## Single layers that contain sulfur compared by mean nearest-neighbour distance and density of states near the Fermi level

This table gives the mean nearest-neighbour distance and density of states near the Fermi level of 13 single layers that contain sulfur. The figures were calculated, using PBEsol within CP2K.

| crystal | mean nearest-neighbour distance (Å) | DOS within 0.2 eV of the Fermi level (states/eV per atom) |
|---|---|---|
| ReWSeS3 | 2.41 | 0.47 |
| VPtSn2S8 | 2.40 | 0.26 |
| VS2 | 2.33 | 0.43 |
| ReSnS4 | 2.42 | 0.22 |
| V2SeS3 | 2.36 | 0.52 |
| HfSnSeS3 | 2.57 | 0.14 |
| NbTeS | 2.58 | 1.15 |
| NbMoSeS3 | 2.44 | 0.59 |
| NbSnS4 | 2.47 | 0.42 |
| ReWS4 | 2.38 | 0.47 |
| Al2Ge2S5 | 2.51 | 0.04 |
| PbTeS | 2.90 | 0.89 |
| InAsTe2S | 2.77 | 0.17 |

The density of states near the Fermi level and the mean nearest-neighbour distance show no obvious connection across these crystals. The highest density of states near the Fermi level in the table belongs to NbTeS, at 1.15 states/eV per atom, and the lowest to Al2Ge2S5, at 0.04 states/eV per atom.